**Point defects in crystals that contain nitrogen and their defect formation energy and density of states near the Fermi level**

The table below lists defect formation energy and density of states near the Fermi level for 8 point defects in crystals that contain nitrogen, all calculated at the PBE level with Quantum ESPRESSO 7.5.

| crystal | crystal structure | defect | defect formation energy (eV) | DOS within 0.4 eV of the Fermi level (states/eV per atom) |
|---|---|---|---|---|
| AlGaAsN | P3m1 | Al interstitial, cell of 37 atoms | −2.04 | 0.1 |
| Nb3CN2 | P-6m2 | N interstitial, cell of 25 atoms | 2.37 | 0.2 |
| ZrHf3N4 | Cmmm | Hf vacancy (site 1 of 2), cell of 31 atoms | 1.87 | 0.3 |
| Zr5HfN6 | P-6m2 | Zr vacancy (site 1 of 3), cell of 35 atoms | 3.94 | 0.3 |
| TaWN2 | Imm2 | W-on-Ta antisite, cell of 32 atoms | 2.31 | 0.4 |
| WMoN2 | P3m1 | Mo vacancy (site 2 of 2), cell of 31 atoms | 0.23 | 0.4 |
| WMo3N4 | P-3m1 | N vacancy (next to 3 Mo and 3 W), cell of 31 atoms | 1.07 | 0.4 |
| Ti4Al2CN | P-3m1 | C vacancy, cell of 31 atoms | 2.86 | 0.5 |

Among these crystals, the Zr vacancy in Zr5HfN6 has the highest defect formation energy (3.94 eV) and the Al interstitial in AlGaAsN the lowest (−2.04 eV). In this table, density of states near the Fermi level and defect formation energy show no clear relation to each other.

All defects considered here are neutral. Their energies refer to atoms exchanged with the pure elements.